## Point defects in crystals that contain iron: calculated maximum atomic spin moment and density of states near the Fermi level

For 8 point defects in crystals that contain iron, the maximum atomic spin moment and density of states near the Fermi level were calculated with PBEsol using FLEUR, and the results are collected in the following table. The geometries were taken from an earlier relaxation with r2SCAN.

```
crystal	crystal structure	defect	max. spin moment of an atom (μB)	DOS within 0.4 eV of the Fermi level (states/eV per atom)
FeCo2Si	Heusler	Sb-doped, cell of 32 atoms	2.750	1.14
FeNi3	Cu3Au type	Re-doped, cell of 32 atoms	3.003	0.95
Fe3Ni5Pt4	Pmmm	25% Zn	3.080	0.93
Fe11Si5	Pm-3m	20% Sb	2.733	0.92
Fe3Ge	Fm-3m	Ga-doped, cell of 32 atoms	2.564	0.92
HfFe2	cubic Laves	25% Ta	1.877	0.92
Fe	bcc	far pair of Zn dopants, cell of 16 atoms	2.385	0.81
GaFe3	Cu3Au type	Sn-doped, cell of 32 atoms	2.377	0.63
```

Of the crystals listed, Sb-doped FeCo2Si has the highest density of states near the Fermi level (1.14 states/eV per atom), while the lowest density of states near the Fermi level belongs to Sn-doped GaFe3 (0.63 states/eV per atom). On the whole, the density of states near the Fermi level follows the maximum atomic spin moment, with crystals of larger maximum atomic spin moment mostly showing a higher density of states near the Fermi level. A counterexample is provided by Fe3Ni5Pt4 with 25% Zn, whose maximum atomic spin moment of 3.080 μB is larger than the 2.750 μB of Sb-doped FeCo2Si, while its density of states near the Fermi level of 0.93 states/eV per atom is lower than that of Sb-doped FeCo2Si, which is 1.14 states/eV per atom. Another such case concerns Fe (far pair of Zn dopants) and HfFe2 with 25% Ta. Of the two, Fe (far pair of Zn dopants) has the larger maximum atomic spin moment, 2.385 μB as opposed to 1.877 μB. Even so, its density of states near the Fermi level is lower, with 0.81 states/eV per atom for Fe (far pair of Zn dopants) and 0.92 states/eV per atom for HfFe2 with 25% Ta.